### A comparison of density of states near the Fermi level, c-axis phonon-limited resistivity at 300 K and formation energy among crystals of space group P4/mmm

The table below lists the density of states near the Fermi level, c-axis phonon-limited resistivity at 300 K and formation energy of 14 crystals of space group P4/mmm, calculated with PBEsol in the unnamed plane-wave code.

| crystal | DOS within 0.2 eV of the Fermi level (states/eV per atom) | c-axis phonon-limited resistivity at 300 K (μΩ cm) | formation energy (eV/atom) |
|---|---|---|---|
| Ti2AlRu | 1.0 | 94 | -0.504 |
| Y3Zn2Ag | 0.9 | 81 | -0.358 |
| Zr2TiAl | 1.1 | 64 | -0.195 |
| NbCu2Ir | 1.0 | 60 | -0.020 |
| Ti3AlRu2 | 0.6 | 60 | -0.602 |
| Hf2AlCu | 0.6 | 48 | -0.249 |
| NbMoSi4 | 0.2 | 41 | -0.581 |
| TiAgIr2 | 0.8 | 35 | -0.304 |
| TiTaNb2C4 | 0.3 | 16 | -0.750 |
| MgPt2W | 0.5 | 15 | -0.508 |
| Al4CuIr5 | 0.3 | 15 | -0.722 |
| InCuAu2 | 0.3 | 10 | -0.092 |
| AlGaNi2 | 0.4 | 9 | -0.547 |
| NbWMo2 | 0.5 | 4 | -0.099 |

Where the density of states near the Fermi level is higher, the c-axis phonon-limited resistivity at 300 K is usually higher too. NbWMo2 goes against the trend when set beside NbMoSi4. Its density of states near the Fermi level is higher, 0.5 states/eV per atom against 0.2 states/eV per atom, while its c-axis phonon-limited resistivity at 300 K is lower, 4 μΩ cm against 41 μΩ cm.